**Computed values of densities of states near the Fermi level for crystals of space group P4/mmm**

The following values of densities of states near the Fermi level were obtained from PBE calculations in VASP for 18 crystals of space group P4/mmm. The crystal structures had been relaxed with PBEsol before these calculations. The mean atomic masses are obtained from the formulas, not from the calculations.

| crystal | DOS within 0.2 eV of the Fermi level (states/eV per atom) | mean atomic mass (u) |
|---|---|---|
| Ti2PtRh | 1.22 | 98 |
| AuPt | 1.04 | 196 |
| TiTaRu2 | 0.78 | 108 |
| Fe2CoPd | 0.74 | 69 |
| IrRuSi4 | 0.55 | 68 |
| BaZrFe2O6 | 0.54 | 44 |
| BaPd2Bi2 | 0.47 | 154 |
| CuGe3TeSe3 | 0.45 | 81 |
| Al4Ni3Pt | 0.41 | 60 |
| Pt5Si3Ge2 | 0.39 | 120 |
| TiRuPb2O6 | 0.37 | 66 |
| PtPb3TeSe3 | 0.33 | 148 |
| ZrTi2PbO6 | 0.32 | 49 |
| PtGe3TeSe3 | 0.30 | 97 |
| CdPd5Se | 0.28 | 103 |
| Ba2HfNbO6 | 0.27 | 64 |
| InPt5P | 0.19 | 160 |
| Sr2TaBiO6 | 0.11 | 66 |

The density of states near the Fermi level is highest for Ti2PtRh, at 1.22 states/eV per atom, and lowest for Sr2TaBiO6, at 0.11 states/eV per atom. There is no clear tendency linking the density of states near the Fermi level to the mean atomic mass here. For Ti2PtRh and PtGe3TeSe3, the mean atomic mass is nearly equal (98 u and 97 u), while the density of states near the Fermi level differs markedly (1.22 states/eV per atom and 0.30 states/eV per atom).